Computed effective hole mass and band gap for crystals of space group Pm

We calculated the effective hole mass and band gap of 11 crystals of space group Pm with r2SCAN+D4, running the calculations in VASP. The table gathers the results. The structures used here were relaxed beforehand with PBE+D3(BJ), another method. One column needs no calculation at all: the mean atomic mass comes straight from the formula.

| crystal | mean atomic mass (u) | hole mass (mₑ) | band gap (eV) |
|---|---|---|---|
| Bi2Sb2Te3Se3 | 128 | 0.126 | 0.47 |
| Bi2Sb6Te6Se5S | 117 | 0.170 | 0.51 |
| Sb4Te4SeS | 111 | 0.112 | 0.41 |
| Bi2Sb2Se5S | 109 | 0.195 | 0.31 |
| Bi2Sb6Te6SeS5 | 108 | 0.291 | 0.66 |
| GaIn3Se4 | 91 | 0.200 | 0.73 |
| GaInSeS | 74 | 0.313 | 1.12 |
| AlGa3In4Se4S4 | 71 | 0.338 | 1.19 |
| AlGaIn2Se2S2 | 69 | 0.363 | 1.44 |
| Al3GaIn4Se4S4 | 66 | 0.392 | 1.48 |
| AlInSeS | 63 | 0.419 | 1.53 |

In this table, mean atomic mass and effective hole mass tend to pull against each other, with a higher mean atomic mass in most cases pairing with a smaller effective hole mass. Bi2Sb2Te3Se3 and Sb4Te4SeS run against this tendency. Bi2Sb2Te3Se3 has the higher mean atomic mass of the two (128 u and 111 u), while its effective hole mass is larger (0.126 mₑ and 0.112 mₑ). A mean effective hole mass of 0.378 mₑ for the 4 crystals that contain aluminium stands against 0.201 mₑ for all the others.